## A table of electron affinity, minimum direct gap and ionisation energy for sheets that contain sulfur

We calculated the electron affinity, minimum direct gap and ionisation energy of 8 sheets that contain sulfur with r2SCAN, using VASP 6.6.1. The table shows the results. The crystal structures had been relaxed with PBE+D3(BJ) before these calculations.

```
crystal                    form  electron affinity (eV)  minimum direct gap (eV)  ionisation energy (eV)
Ti2SeS3            single layer                   5.870                     0.74                   6.543
TiSn2S6            single layer                   5.830                     1.19                   6.700
ZrHf2S6            single layer                   5.197                     1.59                   6.683
Mo2SeS3                2 layers                   4.469                     1.62                   5.818
ZrS2        parallel, S over Zr                   5.454                     1.98                   6.689
SnS2     turned 180°, S over Sn                   5.279                     1.99                   7.043
InS       turned 180°, S over S                   4.461                     2.05                   6.469
HfS2               single layer                   5.108                     2.42                   6.666
```

- The electron affinity of Ti2SeS3, 5.870 eV, is the largest value in the table, and that of InS, 4.461 eV, is the smallest.
- Crystals with a larger minimum direct gap mostly have a smaller electron affinity.
- The tendency does not hold for ZrS2 and ZrHf2S6. Although the minimum direct gap of ZrS2 is larger (1.98 eV against 1.59 eV), its electron affinity is larger (5.454 eV against 5.197 eV).
- Likewise, SnS2 has a larger minimum direct gap than Mo2SeS3 (1.99 eV and 1.62 eV), while its electron affinity is larger, with 5.279 eV compared with 4.469 eV.